Point defects in crystals that contain arsenic compared by distance to the site's neighbours and change in volume per atom

For 8 point defects in crystals that contain arsenic we calculated the distance to the site's neighbours and change in volume per atom with PBE, using GPAW. The results are collected in the table below.

| crystal | crystal structure | defect | mean distance to neighbours (Å) | change in volume (%) |
|---|---|---|---|---|
| Zr2Fe2AsI | R3m | Pb-doped, cell of 24 atoms | 2.87 | 2.59 |
| AlGa3InAs5 | R3m | Sn-doped, cell of 30 atoms | 2.69 | 2.61 |
| Al4AsN3 | P-43m | Si-doped, cell of 32 atoms | 2.53 | 1.51 |
| PtAs2 | Pa-3 | 6.25% S | 2.50 | 0.05 |
| Ga3SbAs2 | P3m1 | 3.7% Pb | 2.80 | 1.62 |
| In2AsP | Cm | 16.7% Sn | 2.67 | 2.57 |
| GaInSbAs | P3m1 | Pb-doped, cell of 32 atoms | 2.87 | 1.28 |
| TiAlAs | Fdd2 | Ta-doped, +2.4% biaxial strain in the (001) plane, cell of 24 atoms | 2.84 | 0.01 |

There is no clear connection here between distance to the site's neighbours and change in volume per atom.